Crystals that contain nickel compared by density, mean nearest-neighbour distance and density of states near the Fermi level

The table below lists the calculated density, mean nearest-neighbour distance and density of states near the Fermi level of 19 crystals that contain nickel. All values were obtained with r2SCAN in VASP 6.6.1.

| crystal | density (g/cm³) | mean nearest-neighbour distance (Å) | DOS within 0.2 eV of the Fermi level (states/eV per atom) |
|---|---|---|---|
| Ti2Ni (I4/mcm) | 5.81 | 2.5270 | 1.3 |
| NiAu (CsCl type) | 15.25 | 2.6249 | 1.2 |
| NiMo (P4/mmm) | 9.93 | 2.6224 | 1.0 |
| InNi3Bi (P-6m2) | 10.22 | 2.5216 | 0.6 |
| Ni2CuSn (F-43m) | 9.53 | 2.5690 | 0.5 |
| NiIrGe (P6_3/mmc) | 13.39 | 2.4927 | 0.5 |
| NiAu2Sn (F-43m) | 14.10 | 2.7955 | 0.5 |
| Ni3Cu3Sn2 (Pmm2) | 9.49 | 2.5820 | 0.5 |
| Al2Ni3Cu3 (R-3m) | 7.59 | 2.4511 | 0.5 |
| In5Ni2Ag2Bi (P3m1) | 8.75 | 2.7669 | 0.5 |
| Ba2NiCu2Se2O2 (I4/mmm) | 6.53 | 2.3704 | 0.5 |
| ZnNiSn2 (P-3m1) | 7.88 | 2.5696 | 0.4 |
| Al3Ni2Rh (P4/mmm) | 6.80 | 2.5031 | 0.4 |
| NiAg5Sn2 (Pmm2) | 9.79 | 2.8220 | 0.3 |
| Zn5Ni4Ag (P4/mmm) | 8.94 | 2.5096 | 0.3 |
| NiPtSi4 (R-3m) | 6.95 | 2.3644 | 0.3 |
| CoNi3Si4 (R3) | 6.61 | 2.3237 | 0.2 |
| Al4NiCu2Pt (Pmmm) | 7.80 | 2.5453 | 0.2 |
| MgCd2NiO4 (P3m1) | 5.57 | 2.0297 | 0.2 |

The density and the mean nearest-neighbour distance tend to rise together: a higher density usually comes with a larger mean nearest-neighbour distance. Not every pair follows the rule. For NiIrGe the density is 13.39 g/cm³ and for In5Ni2Ag2Bi it is 8.75 g/cm³, yet the mean nearest-neighbour distance of NiIrGe (2.4927 Å) is smaller than that of In5Ni2Ag2Bi (2.7669 Å). The highest density in the table belongs to NiAu, at 15.25 g/cm³, and the lowest to MgCd2NiO4, at 5.57 g/cm³.